The table below lists the band gap, lattice parameter c and volume per atom of 6 crystals of space group I-42d that contain antimony, calculated with LDA in CP2K 2026.2.

\begin{tabular}{lrrr}
\hline
crystal & band gap (eV) & c (Å) & volume per atom (Å³) \\
\hline
CdSnSb2 & 0.00 & 12.75 & 33.20 \\
InAlSb2 & 0.69 & 12.53 & 30.85 \\
In2SbAs & 0.00 & 12.48 & 30.55 \\
ZnGeSb2 & 0.00 & 12.00 & 27.32 \\
MgSiSb2 & 1.03 & 11.75 & 29.27 \\
Ga2SbP & 0.84 & 11.37 & 23.36 \\
\hline
\end{tabular}

- On the whole, the lattice parameter c is larger where the volume per atom is larger.
- Compare MgSiSb2 with ZnGeSb2: MgSiSb2 has the larger volume per atom (29.27 Å³ against 27.32 Å³) but the smaller lattice parameter c (11.75 Å against 12.00 Å).
- CdSnSb2 has the largest lattice parameter c in the table, at 12.75 Å, whereas the smallest lattice parameter c belongs to Ga2SbP, at 11.37 Å.